**Results for crystals of four elements: formation energies**

For 16 crystals of four elements, the formation energies were calculated with rev-vdW-DF2 in VASP. The results are given in the following table. The mean atomic mass is included for reference. It is determined by the formula, not by the calculations.

```
crystal      structure  mean atomic mass (u)  formation energy (eV/atom)
TiAlSb2O6         Pmm2                    41                     −2.2124
WSiGe2O8            P3                    40                     −1.9659
Ta3Nb3CN5         P4mm                    75                     −1.0169
Zr2TiWSe8         C2/m                    87                     −1.0063
CdHgH2F2          Cmmm                    59                     −0.6866
VReSe2S2         P-6m2                    77                     −0.5634
BePbSeS           P3m1                    82                     −0.5535
NbRe3Se3S5        P3m1                    87                     −0.4803
WSn3SeS7          P3m1                    70                     −0.4484
W4Te3Se4S           Pm                   122                     −0.4001
WMoTe3Se         P-3m1                   124                     −0.2404
Ni2Ru2SiGe        P4mm                    70                     −0.2304
CdBi2Sb2Te7       P3m1                   139                     −0.1977
InB5P2N4          Amm2                    24                      0.0860
NbSiSnC           P3m1                    63                      0.4543
Al2B2SbN3        P-6m2                    30                      1.9698
```

The highest formation energy in the table belongs to Al2B2SbN3 (1.9698 eV/atom). The lowest belongs to TiAlSb2O6 (−2.2124 eV/atom). The values of mean atomic mass do not follow those of formation energy in any recognizable pattern here.